For 10 aluminium-doped crystals that contain germanium, the change in volume per atom, distance to the site's neighbours and substitution energy were calculated with PET-MAD-S 1.6, using UPET 0.3.1, and are collected in the table.

```
crystal       crystal structure                                                             defect  change in volume (%)  mean distance to neighbours (Å)  substitution energy (eV)
Si7Ge3                       Cm                                         Al-doped, cell of 30 atoms                   1.1                            2.436                     0.487
ZnGeAsP                     R3m                                         Al-doped, cell of 28 atoms                   0.7                            2.403                    −0.588
Si15Ge                       Cm                                         Al-doped, cell of 48 atoms                   0.7                            2.455                     0.391
SiGe3                      P3m1                                         Al-doped, cell of 36 atoms                   0.5                            2.449                     0.262
SiGe6                      R-3m                                         Al-doped, cell of 42 atoms                   0.2                            2.448                    −0.005
Mg2Zn2SiGeS8               C2/m                                         Al-doped, cell of 28 atoms                  −0.2                            2.429                    −1.540
CdCu2GeSe4                I-42m                                         Al-doped, cell of 32 atoms                  −0.3                            2.392                    −1.778
Si3Ge4Sn                   Amm2  Al-doped, −2% biaxial strain in the (001) plane, cell of 32 atoms                  −0.7                            2.425                    −0.387
SiGe2SnO8                  C2/m                                         Al-doped, cell of 48 atoms                  −1.5                            1.912                    −2.795
SiGe2Sn3                   P3m1                                         Al-doped, cell of 24 atoms                  −2.0                            2.547                    −0.107
```

In general, the distance to the site's neighbours is larger where the substitution energy is higher. An exception is seen for Al-doped Si7Ge3 and Al-doped SiGe2Sn3: Al-doped Si7Ge3 has the higher substitution energy of the two (0.487 eV against −0.107 eV), yet its distance to the site's neighbours is smaller (2.436 Å against 2.547 Å). At the top of the range in substitution energy stands Al-doped Si7Ge3 with 0.487 eV. At the bottom stands Al-doped SiGe2SnO8 with −2.795 eV.